Data for crystals that contain selenium: calculated mean nearest-neighbour distance, density and formation energy

This table collects calculated mean nearest-neighbour distance, density and formation energy for 7 crystals that contain selenium. The method throughout is r2SCAN+D4, and the program is VASP. Unlike the other columns, the mean atomic mass was not calculated but simply taken from the formula.

```
crystal           mean nearest-neighbour distance (Å)  density (g/cm³)  formation energy (eV/atom)  mean atomic mass (u)
BiSeCl (Pnma)                                  2.8151             6.36                     -0.7997                107.80
GaSe (R3m)                                     2.4446             4.98                     -0.6788                 74.35
CdSe (rock salt)                               2.8335             6.98                     -0.6552                 95.69
GaIn3Se4 (P3m1)                                2.6019             5.32                     -0.6503                 91.26
Ga2Se5 (C2/m)                                  2.4215             5.06                     -0.4619                 76.33
NaTlSe2 (I-4m2)                                2.9469             6.18                     -0.3372                 96.33
GaSb3Te2Se4 (Cm)                               2.7284             5.91                     -0.2552                100.61
```

As a rule, crystals with a larger mean nearest-neighbour distance also have a higher density, though the tendency is not strict. Compare GaSe with Ga2Se5: the mean nearest-neighbour distance of GaSe is larger (2.4446 Å against 2.4215 Å), while its density is lower (4.98 g/cm³ against 5.06 g/cm³). This runs against the tendency. Of the crystals listed, NaTlSe2 has the largest mean nearest-neighbour distance, at 2.9469 Å, and Ga2Se5 has the smallest mean nearest-neighbour distance, at 2.4215 Å.